Point defects in crystals that contain magnesium: maximum atomic spin moment and maximum gap near the Fermi level

Calculations with r2SCAN in the unnamed plane-wave code were carried out for 10 point defects in crystals that contain magnesium. The table gives the resulting maximum atomic spin moment and maximum gap near the Fermi level.

```
crystal	crystal structure	defect	max. spin moment of an atom (μB)	max. gap near the Fermi level (eV)
MgMnCr4Se8	F-43m	Ti-doped, cell of 28 atoms	4.4	0.320
MgO	rock salt	6.25% Au	0.5	1.770
MgCN2	P6_3/mmc	Au-doped, cell of 72 atoms	0.4	2.055
Mg2GeO4	spinel	P-doped, cell of 56 atoms	0.4	1.423
Mg2TiO4	spinel	12.5% Cl	0.4	2.782
MgSiN2	Pna2_1	Na-doped, cell of 32 atoms	0.3	4.048
MgZnSn2O6	R3	Bi-doped, cell of 40 atoms	0.2	2.157
MgO2	Pa-3	Sc-doped, cell of 48 atoms	0.1	3.314
Mg2SiSnO6	R3	Al-doped, cell of 40 atoms	0.1	4.351
NaMgF3	Pnma	F vacancy (3-fold site), cell of 39 atoms	0.0	5.696
```

The maximum gap near the Fermi level and the maximum atomic spin moment tend to move in opposite directions: where the maximum gap near the Fermi level is larger, the maximum atomic spin moment is mostly smaller. Comparing MgO with 6.25% Au with P-doped Mg2GeO4 gives a counterexample. The maximum gap near the Fermi level is larger for MgO with 6.25% Au (1.770 eV against 1.423 eV), while the maximum atomic spin moment is larger (0.5 μB against 0.4 μB). The maximum gap near the Fermi level ranges from 0.320 eV for Ti-doped MgMnCr4Se8 to 5.696 eV for the F vacancy in NaMgF3.